Crystals that contain tin: elastic constant C33, elastic constant C12, elastic constant C13 and maximum zone-centre phonon frequency without LO shift

This table holds calculated elastic constant C33, elastic constant C12, elastic constant C13 and maximum zone-centre phonon frequency without LO shift for 17 crystals that contain tin. The method was rev-vdW-DF2, and the program was VASP.

| crystal | structure | C33 (GPa) | C12 (GPa) | C13 (GPa) | max. phonon at Γ, no LO shift (cm⁻¹) |
|---|---|---|---|---|---|
| SnPbCl4 | R-3m | 16.1 | 18 | 15.3 | 196.5 |
| SnPbBr6 | P312 | 16.9 | 10 | 2.6 | 193.8 |
| ZnSnO2 | P4mm | 17.1 | 85 | 7.8 | 520.0 |
| SnPbBr4 | R-3m | 18.2 | 12 | 11.1 | 156.6 |
| SnPbI4 | R-3m | 19.5 | 10 | 8.9 | 140.7 |
| ZnSnTe2 | P4mm | 24.0 | 71 | 11.9 | 162.3 |
| SiSnC2 | P-6m2 | 25.9 | 171 | 7.7 | 885.4 |
| SnSeS | P-3m1 | 27.7 | 31 | 15.0 | 314.3 |
| SnSe2 | CdI2 type | 28.0 | 28 | 17.0 | 234.4 |
| ZnSnSeS | R3m | 28.5 | 25 | 11.5 | 323.5 |
| SnPbO2 | P4mm | 28.9 | 75 | 17.0 | 424.8 |
| HfSnSe2S2 | P-3m1 | 34.0 | 29 | 11.4 | 332.3 |
| SnPb3O6 | R3 | 36.3 | 80 | 45.3 | 558.4 |
| Si3SnO6 | R3 | 38.4 | 79 | 8.2 | 665.5 |
| GeSnO2 | P4mm | 40.3 | 97 | 12.1 | 462.1 |
| Al2CdSnO6 | P-3m1 | 63.0 | 112 | 84.1 | 845.0 |
| HgSnS2 | R3m | 96.3 | 29 | 21.7 | 293.3 |

In most cases, where the elastic constant C12 is higher, the maximum zone-centre phonon frequency without LO shift is higher. ZnSnTe2 goes against this. Its elastic constant C12 is higher than that of ZnSnSeS (71 GPa against 25 GPa). Yet its maximum zone-centre phonon frequency without LO shift is lower (162.3 cm⁻¹ against 323.5 cm⁻¹). One more exception concerns GeSnO2 and Si3SnO6. The elastic constant C12 is 97 GPa for GeSnO2 and 79 GPa for Si3SnO6, so it is higher for GeSnO2. The maximum zone-centre phonon frequency without LO shift is 462.1 cm⁻¹ for GeSnO2 and 665.5 cm⁻¹ for Si3SnO6. So GeSnO2 has the lower maximum zone-centre phonon frequency without LO shift here as well. Top of the range in maximum zone-centre phonon frequency without LO shift: SiSnC2, 885.4 cm⁻¹. Bottom: SnPbI4, 140.7 cm⁻¹. Group 1: the 6 crystals that contain oxygen, mean maximum zone-centre phonon frequency without LO shift 579.3 cm⁻¹. Group 2: all others, mean maximum zone-centre phonon frequency without LO shift 293.9 cm⁻¹.